### Results for films that contain niobium: surface energy and mean nearest-neighbour distance

Each of the 8 films that contain niobium in the table has been treated with PET-OMAD-S in UPET, and the surface energy and mean nearest-neighbour distance given there are the results of these calculations.

```
crystal,crystal structure,film,surface energy (J/m²),mean nearest-neighbour distance (Å)
NbSi2(0001),P6_222,4.4 Å,2.11,2.51
NbWO4(010),Cmmm,7.1 Å,1.09,1.95
NbN(10-10),NiAs type,10.3 Å,1.94,2.16
NbWSi4(100),C2/m,12.0 Å,2.14,2.58
TaNb2C3(001),Immm,19.0 Å,3.14,2.18
Nb2C(100),Pnma,10.9 Å,2.98,2.14
ZrNb3C4(11-20),R-3m,6.4 Å,3.32,2.10
Ti4NbN5(001),Immm,7.5 Å,2.95,2.01
```

In this set, knowing the mean nearest-neighbour distance of a crystal says little about its surface energy. No crystal in the table exceeds NbWSi4(100) in mean nearest-neighbour distance (2.58 Å), and none falls below NbWO4(010) (1.95 Å). A close match in mean nearest-neighbour distance does not guarantee a similar surface energy. For NbN(10-10) and TaNb2C3(001), the mean nearest-neighbour distance is 2.16 Å and 2.18 Å, whereas the surface energy is 1.94 J/m² and 3.14 J/m².